Listed are 8 films that contain aluminium together with their band gap, ionisation energy and electron affinity. The values were calculated in VASP with LDA. The crystal structures had been relaxed with PBEsol before these calculations were performed.

```
crystal,crystal structure,film,band gap (eV),ionisation energy (eV),electron affinity (eV)
AlNO4(100),P2_1,11.6 Å,1.784,7.077,5.3
Al5GaN6(10-10),–,"9 Å, Al at the surface",2.813,6.134,3.3
GaAlN2(11-20),P3m1,7.9 Å,2.120,6.005,3.9
AlGaPN(11-20),P3m1,5.3 Å,0.936,5.614,4.7
Al2In3As5(100),Imm2,4.2 Å,1.558,5.524,4.0
AlGa2In2P5(010),Imm2,7.9 Å,1.028,5.446,4.4
AlBN2(11-20),P3m1,7.1 Å,2.452,5.258,2.8
VAlC2(11-20),R3m,9.8 Å,0.721,4.858,4.1
```

The largest band gap in the table belongs to Al5GaN6(10-10) (2.813 eV), the smallest to VAlC2(11-20) (0.721 eV). A tendency can be seen for the electron affinity to be smaller in those crystals whose band gap is larger.

AlNO4(100) and VAlC2(11-20) illustrate that the relation is not strict: AlNO4(100) has the larger band gap of the two (1.784 eV against 0.721 eV), yet the larger electron affinity (5.3 eV against 4.1 eV). Of the crystals listed, 5 contain nitrogen. Their band gap averages 2.021 eV, while the remaining crystals average 1.102 eV.